### Table: mean nearest-neighbour distance and surface energy of films with (100) faces

This entry records the mean nearest-neighbour distance and surface energy of 18 films with (100) faces. The values came from LDA calculations run in the unnamed code.

| crystal | crystal structure | film | mean nearest-neighbour distance (Å) | surface energy (J/m²) |
|---|---|---|---|---|
| Te(100) | Cmmm | 6.8 Å | 3.03 | 0.332 |
| Te5Se(100) | C2 | 5.9 Å | 2.88 | 0.409 |
| GaIn3Te4(100) | I-42m | 12.3 Å | 2.83 | 0.279 |
| HfAl3(100) | I4/mmm | 3.9 Å | 2.68 | 1.968 |
| Ir5Ru(100) | C2/m | 8.8 Å | 2.64 | 2.862 |
| Cs2TiIBrCl4(100) | I4mm | 7.4 Å | 2.63 | 0.152 |
| TiW(100) | Cmmm | 7.8 Å | 2.59 | 2.977 |
| TiGe2(100) | Fddd | 7.4 Å | 2.52 | 1.936 |
| Al6CuIrMo(100) | I4mm | 6.0 Å | 2.47 | 1.591 |
| YBiTeO2(100) | I4mm | 5.8 Å | 2.37 | 1.168 |
| Ni2SiGe(100) | P2_1 | 13.6 Å | 2.31 | 0.792 |
| TiCoNiSi6(100) | I4mm | 3.6 Å | 2.31 | 1.688 |
| NiGe(100) | Pnma | 5.3 Å | 2.30 | 1.966 |
| ZrHfC(100) | Pmn2_1 | 8.3 Å | 2.18 | 2.778 |
| Ti5WC6(100) | C2/m | 19.2 Å | 2.10 | 2.040 |
| Si2Ge3C(100) | Imm2 | 7.3 Å | 2.02 | 1.293 |
| TiVO4(100) | Cmmm | 6.4 Å | 1.80 | 0.576 |
| CuRhF8(100) | Imm2 | 6.2 Å | 1.79 | 0.979 |

Comparing the mean nearest-neighbour distance with the surface energy gave no clear pattern for this set. Although the mean nearest-neighbour distance was almost equal for Ni2SiGe(100) and NiGe(100) (2.31 Å, 2.30 Å), the surface energy was 0.792 J/m² for Ni2SiGe(100) and 1.966 J/m² for NiGe(100). Of the crystals in the table, Te(100) had the largest mean nearest-neighbour distance (3.03 Å) and CuRhF8(100) the smallest mean nearest-neighbour distance (1.79 Å).